### Work function, mean nearest-neighbour distance and surface energy for a set of films that contain carbon

The table lists work function, mean nearest-neighbour distance and surface energy for 14 films that contain carbon, calculated with PBE in GPAW.

```
crystal,crystal structure,film,work function (eV),mean nearest-neighbour distance (Å),surface energy (J/m²)
ZrTiC2(110),P4/mmm,4.5 Å,3.3,2.14,1.550
HfNbC2(11-20),R-3m,4.8 Å,3.8,2.20,3.428
TaVC2(11-20),R-3m,9.2 Å,4.2,2.09,3.127
Hf2TaNbC4(110),P4/mmm,11.4 Å,3.5,2.21,1.530
SiPbC2(11-20),P3m1,8.6 Å,4.7,2.01,0.935
WMoC(010),Pna2_1,6.1 Å,4.3,2.08,3.109
MoC(11-20),WC type,10.2 Å,4.2,2.14,3.351
Ta2NbC3(001),I4/mmm,6.7 Å,3.6,2.17,1.507
SiGeC(11-20),P3m1,8.3 Å,4.6,1.94,0.736
TaNb2C3(001),I4/mmm,13.5 Å,3.5,2.18,1.458
TaSiC2(11-20),P3m1,4.8 Å,4.2,1.90,1.888
TaNbC2(11-20),R-3m,9.5 Å,3.9,2.17,3.126
TaC(001),rock salt,9.0 Å,3.5,2.14,1.602
KCO2(010),Pbam,11.1 Å,3.9,1.64,1.379
```

A larger work function generally goes with a smaller mean nearest-neighbour distance here, though not in every case. Not every pair fits. Although the work function of HfNbC2(11-20) is larger than that of ZrTiC2(110) (3.8 eV, 3.3 eV), its mean nearest-neighbour distance, 2.20 Å, is larger than the 2.14 Å of ZrTiC2(110). Mean work function: 4.5 eV for the 3 crystals that contain silicon, 3.8 eV for the remaining ones. SiPbC2(11-20) has the largest work function in the table (4.7 eV), and ZrTiC2(110) has the smallest work function (3.3 eV).